**Films with (0001) faces: calculated electron affinity, minimum direct gap and ionisation energy**

The table below lists the electron affinity, minimum direct gap and ionisation energy of 9 films with (0001) faces. I calculated all values with HSE06@PBE in GPAW. All structures come from an earlier relaxation with PBEsol.

| crystal | crystal structure | film | electron affinity (eV) | minimum direct gap (eV) | ionisation energy (eV) |
|---|---|---|---|---|---|
| K3Sb(0001) | P6_3/mmc | 10.7 Å | 1.692 | 1.068 | 2.72 |
| Y2O3(0001) | P-3m1 | 5.8 Å | 1.958 | 5.853 | 7.59 |
| Mg2Pt3O8(0001) | R-3m | 4.8 Å | 2.315 | 3.413 | 5.72 |
| CaMg2Bi2(0001) | P-3m1 | 15.2 Å | 2.793 | 1.240 | 4.03 |
| CO2(0001) | – | 8 Å, O at the surface | 3.058 | 7.747 | 10.64 |
| SiSn(0001) | P6_3/mmc | 20.7 Å, H-capped | 3.797 | 0.947 | 4.74 |
| Si15P2N18(0001) | – | 7 Å, P at the surface | 3.906 | 3.075 | 6.72 |
| SiO2(0001) | – | 13 Å, O at the surface | 4.041 | 5.782 | 9.76 |
| Sn3N4(0001) | P6_3/m | 5.2 Å | 5.477 | 1.190 | 6.47 |

Of all the crystals here, CO2(0001) has the highest ionisation energy (10.64 eV), while K3Sb(0001) has the lowest (2.72 eV). Crystals with a higher ionisation energy mostly have a larger minimum direct gap as well.

Compare SiSn(0001) with K3Sb(0001). Although SiSn(0001) has the higher ionisation energy, 4.74 eV against 2.72 eV, its minimum direct gap of 0.947 eV is smaller than that of K3Sb(0001), 1.068 eV. If I take the 4 crystals that contain oxygen, their ionisation energies average 8.43 eV. For the rest of the table the average is 4.94 eV.